We start with 13 crystals that contain phosphorus. Their band gaps were calculated with LDA in CP2K 2026.2, and the table shows the results. Before these calculations, the structures had been relaxed with another method, PBEsol. The mean atomic mass was not obtained from the calculations but simply worked out from each formula. With LDA, calculated band gaps tend to come out smaller than the measured values.

| crystal | structure | mean atomic mass (u) | band gap (eV) |
|---|---|---|---|
| Ga2InBi2P | I-4m2 | 117.20 | 0.00 |
| La2CoP2Se | P-6m2 | 79.61 | 0.00 |
| Ni6As2P | P-6 | 59.22 | 0.00 |
| AlGa5As3P3 | Cm | 57.77 | 0.88 |
| Cr2Cu2AsP | P4mm | 56.16 | 0.00 |
| Ga3InP4 | P-43m | 55.99 | 1.02 |
| AlGa3In2P6 | Cm | 54.30 | 0.98 |
| Ga5InP6 | Pmm2 | 54.11 | 1.21 |
| In2B2AsPN2 | Pm | 48.15 | 0.00 |
| Al5InAs3P3 | Cm | 47.28 | 1.25 |
| K3Cu3P2 | R-3m | 46.23 | 1.19 |
| Al3InP4 | Pm | 39.96 | 1.47 |
| MgSiP2 | I-42d | 28.58 | 1.26 |

In mean atomic mass, In2B2AsPN2 and Al5InAs3P3 hardly differ (48.15 u and 47.28 u). In band gap, on the other hand, they are clearly different (0.00 eV and 1.25 eV). The band gap runs against the mean atomic mass here. In most pairs of crystals, the one with the higher mean atomic mass has the smaller band gap. Not every pair follows this pattern. Compare AlGa5As3P3 and In2B2AsPN2: AlGa5As3P3 has the higher mean atomic mass, 57.77 u to 48.15 u, and still its band gap, 0.88 eV, is larger than the 0.00 eV of In2B2AsPN2. It helps to split the table in two. Of the crystals, 4 contain aluminium, and their mean band gap is 1.15 eV, whereas the other crystals have a mean of 0.52 eV.